Table of calculated heat capacity at 300 K and mean nearest-neighbour distance for crystals of space group I4_1md

We calculated the heat capacity at 300 K and mean nearest-neighbour distance of 11 crystals of space group I4_1md using PBEsol as implemented in Quantum ESPRESSO, and the results are collected in the following table.

\begin{tabular}{lrr}
\hline
crystal & isobaric heat capacity at 300 K (J/(K·mol of atoms)) & mean nearest-neighbour distance (Å) \\
\hline
SiGeO4 & 16 & 1.79 \\
RuSiO4 & 16 & 1.80 \\
GeSnO4 & 18 & 1.91 \\
HfGeO4 & 19 & 1.92 \\
MgZnF4 & 21 & 2.00 \\
NbP & 21 & 2.52 \\
TaP & 22 & 2.51 \\
LaAlSi & 23 & 2.70 \\
NbAs & 23 & 2.61 \\
TaAs & 23 & 2.60 \\
LaAlGe & 24 & 2.73 \\
\hline
\end{tabular}

Of all entries, LaAlGe shows the largest mean nearest-neighbour distance, 2.73 Å, and SiGeO4 the smallest, 1.79 Å. Across the table, the heat capacity at 300 K generally follows the mean nearest-neighbour distance: where the mean nearest-neighbour distance is larger, the heat capacity at 300 K is usually higher too. This trend does not hold for every pair, however. Of NbP and TaP, NbP has the larger mean nearest-neighbour distance (2.52 Å against 2.51 Å), yet its heat capacity at 300 K (21 J/(K·mol of atoms)) is lower than that of TaP (22 J/(K·mol of atoms)).